The table lists the mean nearest-neighbour distance and band gap of 9 films that contain fluorine, which we calculate with PBEsol in CP2K 2026.2.

```
crystal                 crystal structure                    film  mean nearest-neighbour distance (Å)  band gap (eV)
SrF2(111)                        fluorite                  13.3 Å                               2.4872          6.516
PbF2(001)                               –  8 Å, Pb at the surface                               2.4051          4.306
SnPbF4(001)                             –  8 Å, Sn at the surface                               2.3402          3.842
NaF(001)                        rock salt                  11.7 Å                               2.3287          5.755
CdPbF4(001)                             –  8 Å, Cd at the surface                               2.2896          3.605
MgF2(001)                          rutile                   7.6 Å                               1.9426          5.820
Rb3Sr3Se2C3O7F3(11-20)                  –  8 Å, Se at the surface                               1.8950          2.745
Rb3Sr3C3S2O7F3(11-20)                   –   8 Å, S at the surface                               1.8821          3.162
RbSrCO3F(11-20)                         –   8 Å, O at the surface                               1.8443          3.635
```

The band gap ranges from 2.745 eV for Rb3Sr3Se2C3O7F3(11-20) to 6.516 eV for SrF2(111). As a tendency, the table pairs a larger mean nearest-neighbour distance with a larger band gap. SnPbF4(001) and MgF2(001) go against this tendency: SnPbF4(001) has the larger mean nearest-neighbour distance (2.3402 Å against 1.9426 Å), yet its band gap is smaller, 3.842 eV against 5.820 eV. A second exception involves Rb3Sr3Se2C3O7F3(11-20) and RbSrCO3F(11-20): Rb3Sr3Se2C3O7F3(11-20) has the larger mean nearest-neighbour distance (1.8950 Å against 1.8443 Å), yet its band gap is smaller than that of RbSrCO3F(11-20) (2.745 eV against 3.635 eV).